For 16 crystals of three elements, the mean nearest-neighbour distance and density given here were obtained from calculations with PET-OMAD-S, performed in UPET. The mean atomic mass given in the table is not a result of the calculations. It follows directly from the chemical formula.

| crystal | structure | mean nearest-neighbour distance (Å) | mean atomic mass (u) | density (g/cm³) |
|---|---|---|---|---|
| ZrNb7N8 | Cmmm | 2.1728 | 53.35 | 8.3 |
| MgSiP2 | R-3m | 2.4754 | 28.58 | 2.9 |
| Li2SiO3 | Cmc2_1 | 1.7249 | 14.99 | 2.5 |
| Pb5Te4Se | I4/mmm | 3.1476 | 162.54 | 8.3 |
| CuBiTe2 | R-3m | 2.8677 | 131.93 | 8.6 |
| CsAg2I3 | Cmcm | 2.9848 | 121.56 | 5.2 |
| ScTaGe4 | F222 | 2.6705 | 86.07 | 8.6 |
| Ta5Pt3Si8 | Pm | 2.4733 | 107.17 | 11.9 |
| Sc2CdS4 | I-42d | 2.5429 | 47.22 | 3.9 |
| TiNbN2 | R-3m | 2.1279 | 42.20 | 7.1 |
| GaInTe2 | I4/mcm | 2.8298 | 109.94 | 6.4 |
| SrHfO3 | Cmcm | 2.1696 | 62.82 | 7.8 |
| VTlO3 | Pbcm | 1.9021 | 60.66 | 6.2 |
| KHgAs | P6_3/mmc | 2.9434 | 104.87 | 5.9 |
| Zn3SeS2 | Imm2 | 2.3372 | 56.54 | 4.6 |
| WMo3N2 | Cm | 2.0871 | 83.28 | 11.7 |

Among the crystals in the table, Pb5Te4Se has the largest mean nearest-neighbour distance, at 3.1476 Å, and Li2SiO3 has the smallest mean nearest-neighbour distance, at 1.7249 Å. In general, the mean atomic mass tends to be higher where the mean nearest-neighbour distance is larger. A counterexample is provided by MgSiP2 and WMo3N2. With a mean nearest-neighbour distance of 2.4754 Å, MgSiP2 exceeds the 2.0871 Å of WMo3N2 in this respect, yet its mean atomic mass is lower: 28.58 u, as opposed to 83.28 u for WMo3N2. Although the mean nearest-neighbour distance of MgSiP2 (2.4754 Å) is close to that of Ta5Pt3Si8 (2.4733 Å), the two crystals differ markedly in mean atomic mass: 28.58 u against 107.17 u.